This table gives the net spin moments per atom of 15 crystals of four elements as calculated with r2SCAN in VASP 6.6.1. The geometries come from a prior relaxation with PBE+U, a method other than the one used for the properties. The column of mean atomic mass comes from the formula, not from the calculations.

| crystal | structure | net moment per atom (μB) | mean atomic mass (u) |
|---|---|---|---|
| Cs2TlCoF6 | C2/m | 0.40 | 64 |
| MnCoAg2O3 | P2_12_12_1 | 0.29 | 54 |
| Cs2CoNiF6 | R3m | 0.00 | 50 |
| Sr2NiSn3O9 | Fmm2 | 0.13 | 49 |
| La2V3Cu2O10 | I4/mmm | 0.18 | 42 |
| Ca7NiPt2O12 | R32 | 0.09 | 42 |
| Cs2KCr2F9 | P6_3/mmc | 0.00 | 41 |
| MnCr2Cd2O8 | Cm | 0.54 | 39 |
| AlIn2Fe3O9 | Cmcm | 0.00 | 38 |
| CrCu2OF4 | Cmcm | 0.25 | 34 |
| CaCr2Ga2O7 | C2/c | 0.50 | 33 |
| VCrCuO4 | Imma | 0.00 | 33 |
| VMn2NiO6 | P2_1/m | 0.70 | 32 |
| MgMn3CoO8 | R-3m | 0.92 | 29 |
| YAl4Ni3O12 | Im-3 | 0.05 | 28 |

A mean net spin moment per atom of 0.61 μB is found for the 4 crystals that contain manganese, compared with 0.15 μB for all others. Sorting by net spin moment per atom does not put the mean atomic mass values into any recognisable order.